## Crystals of space group P6_3/mmc: elastic constant C11 and transverse speed of sound

Here we turn to 10 crystals of space group P6_3/mmc. Their elastic constant C11 and transverse speed of sound, as calculated with PBE in GPAW, are listed in the table that follows. We should add that the mean atomic mass does not come from the calculations, since it is fixed by the chemical formula alone.

| crystal | C11 (GPa) | mean atomic mass (u) | transverse speed of sound (km/s) |
|---|---|---|---|
| Si | 181 | 28.09 | 5.189 |
| Zr2SN2 | 265 | 48.50 | 3.626 |
| BaAl2P2 | 111 | 50.65 | 3.418 |
| Li3Sb | 74 | 35.65 | 2.842 |
| Hf2SN2 | 282 | 83.41 | 2.739 |
| Na3As | 44 | 35.97 | 2.369 |
| Ca | 30 | 40.08 | 2.296 |
| K3As | 23 | 48.05 | 1.727 |
| BaAgBi | 80 | 151.39 | 1.712 |
| K3Bi | 21 | 81.57 | 1.419 |

Of the crystals in the table, Si has the highest transverse speed of sound, 5.189 km/s, and K3Bi the lowest, 1.419 km/s. The table suggests that the elastic constant C11 generally follows the transverse speed of sound: crystals whose transverse speed of sound is higher mostly have an elastic constant C11 that is higher too. Si is one case that doesn't fit. Its transverse speed of sound of 5.189 km/s is higher than the 2.739 km/s of Hf2SN2. Its elastic constant C11 of 181 GPa is lower than the 282 GPa of Hf2SN2.